Below are 9 crystals of space group I4mm that contain oxygen with their band gap, lattice parameter a and formation energy. All values are calculated, with PBE+D3(BJ) in CP2K 2026.2.

```
crystal   band gap (eV)  a (Å)  formation energy (eV/atom)
SnPbTeO2           0.00  3.847                     -0.8656
SnPbSO2            0.00  3.747                     -0.8659
SnPbSeO2           0.00  3.789                     -0.8711
KNa2AuO2           2.07  4.442                     -1.1183
ZnSnO2             1.12  3.857                     -1.2366
BaCuSnO4           0.00  3.888                     -1.3819
SrCuSnO4           0.00  3.860                     -1.4747
CaCuSnO4           0.00  3.820                     -1.5353
BaBiBrO2           1.55  4.127                     -1.9672
```

No crystal here has a lattice parameter a above that of KNa2AuO2 (4.442 Å) or below that of SnPbSO2 (3.747 Å). I find that a larger band gap usually goes with a larger lattice parameter a here. One deviation concerns ZnSnO2 and BaCuSnO4: with 1.12 eV against 0.00 eV, ZnSnO2 has the larger band gap, yet its lattice parameter a, 3.857 Å, is smaller than the 3.888 Å of BaCuSnO4. I split the table into the 3 crystals that contain lead and the others. The mean lattice parameter a is 3.794 Å for the first group and 3.999 Å for the second.

Band gaps calculated with PBE+D3(BJ) are usually smaller than measured ones.